### Worked example: band gaps of crystals that contain sodium

For this exercise we calculated the band gaps of 13 crystals that contain sodium with HSE06, using the unnamed plane-wave code, and collected the results in the table. Before the calculations, all structures were relaxed with a different method, PBEsol. The mean atomic mass in the table is not a result of the calculations. It follows from the formula alone.

```
crystal              band gap (eV)  mean atomic mass (u)
NaLi4F5 (I4/mmm)             10.24                  14.6
K2Na3Cl5 (I4/mmm)             6.31                  32.4
Na3VO4 (I-42m)                5.57                  23.0
Na2TiO3 (C2/c)                5.04                  23.6
K2Na4MnCl8 (I4/mmm)           4.87                  33.9
NaTaO3 (R3c)                  4.29                  50.4
KNa2CuO2 (I4mm)               3.27                  30.1
Na2TaNbO6 (P4/mmm)            3.01                  41.6
Cs2NaCuO2 (C2/m)              2.44                  64.1
Na2O (Pn-3m)                  1.81                  20.7
NaAgSe (P4/nmm)               0.98                  69.9
NaScZn4As4 (P2/m)             0.46                  62.9
NaSnP (P4/nmm)                0.00                  57.6
```

Crystals with a larger band gap mostly have a lower mean atomic mass, although this is a tendency rather than a strict rule. A counterexample is found in K2Na4MnCl8 and Na2O: 4.87 eV against 1.81 eV in band gap, so K2Na4MnCl8 has the larger band gap, but 33.9 u against 20.7 u in mean atomic mass, so its mean atomic mass is higher. The band gap is largest for NaLi4F5, at 10.24 eV, and smallest for NaSnP, at 0.00 eV.